Below are band gaps of 11 crystals of three elements. None of the values is measured. They were computed in VASP with G0W0@PBEsol. The geometries are PBE-relaxed. The formula determines the mean atomic mass. No calculation was involved.

```json
[
  {"crystal": "Ga2InN3", "structure": "Imm2", "mean atomic mass (u)": 49.4, "band gap (eV)": 1.227},
  {"crystal": "InCuO2", "structure": "P6_3/mmc", "mean atomic mass (u)": 52.6, "band gap (eV)": 1.263},
  {"crystal": "ZrSiC2", "structure": "R3m", "mean atomic mass (u)": 35.8, "band gap (eV)": 1.394},
  {"crystal": "Ga2AsP", "structure": "Cm", "mean atomic mass (u)": 61.3, "band gap (eV)": 1.594},
  {"crystal": "Zn2SeS", "structure": "P-4m2", "mean atomic mass (u)": 60.4, "band gap (eV)": 2.391},
  {"crystal": "YAlN2", "structure": "R3m", "mean atomic mass (u)": 36.0, "band gap (eV)": 2.639},
  {"crystal": "BaMgSe2", "structure": "R-3m", "mean atomic mass (u)": 79.9, "band gap (eV)": 2.846},
  {"crystal": "CaMgH4", "structure": "P2_1/m", "mean atomic mass (u)": 11.4, "band gap (eV)": 4.057},
  {"crystal": "AlGa3O6", "structure": "R3", "mean atomic mass (u)": 33.2, "band gap (eV)": 4.929},
  {"crystal": "LaClO", "structure": "P4/nmm", "mean atomic mass (u)": 63.5, "band gap (eV)": 6.894},
  {"crystal": "TiSiO4", "structure": "F-43m", "mean atomic mass (u)": 23.3, "band gap (eV)": 7.080}
]
```

Knowing the band gap of a crystal here says little about its mean atomic mass. The largest band gap belongs to TiSiO4, at 7.080 eV. The smallest belongs to Ga2InN3, at 1.227 eV. Of the crystals listed, 4 contain oxygen. On average, their band gap is 5.042 eV. For the others it is 2.307 eV.